For 7 silicon vacancies the maximum shift of a host atom, defect formation energy and outward shift of the neighbours were computed with PET-OMat-S, using UPET, and the results are listed below.

| crystal | crystal structure | defect | max. shift of a host atom (Å) | defect formation energy (eV) | mean outward shift of neighbours (Å) |
|---|---|---|---|---|---|
| Mo3Si | Pm-3n | Si vacancy, cell of 31 atoms | 0.0 | 3.520 | −0.03 |
| TiSi | Cmmm | Si vacancy, +0.8% biaxial strain in the (010) plane, cell of 31 atoms | 0.1 | 1.820 | −0.01 |
| Si5Ge3Sn4 | Cm | Si vacancy (site 1 of 5), cell of 35 atoms | 0.5 | 1.399 | −0.36 |
| Si5Sn3 | P1 | Si vacancy (site 1 of 5), cell of 31 atoms | 0.9 | 0.191 | −0.35 |
| SiGeO4 | I-4 | Si vacancy, cell of 29 atoms | 0.9 | 12.114 | −0.20 |
| Si14GeSn | P-42m | Si vacancy (site 5 of 5), cell of 31 atoms | 0.1 | 3.567 | −0.10 |
| WSi2 | I4/mmm | Si vacancy, −3.6% biaxial strain in the (001) plane, cell of 26 atoms | 0.1 | 0.942 | −0.01 |

- Looking at the defect formation energy, the range runs from 0.191 eV for the Si vacancy in Si5Sn3 up to 12.114 eV for the Si vacancy in SiGeO4.
- The maximum shift of a host atom does not say much about the defect formation energy here. The two do not follow any clear pattern.
- Splitting the table helps here: the 3 crystals that contain germanium average 5.693 eV in defect formation energy, the others 1.618 eV.